## Calculated lattice parameter a and band gap of crystals of space group P3m1 that contain selenium

Using GPAW, we computed the lattice parameter a and band gap of 7 crystals of space group P3m1 that contain selenium at the LDA level. The results are listed in the table.

```
crystal,a (Å),band gap (eV)
YGaSe3,3.95,0.31
Zn3CdSeS3,3.84,0.72
GaInSe2,3.84,0.29
HfTeSe,3.73,0.00
HfSnSe2S2,3.66,0.46
ZrWTeSe3,3.39,0.00
W2Te2SeS,3.32,0.34
```

A mean band gap of 0.51 eV is found for the 3 crystals that contain sulfur, and one of 0.15 eV for all others. No systematic correlation between the band gap and the lattice parameter a is apparent in these data.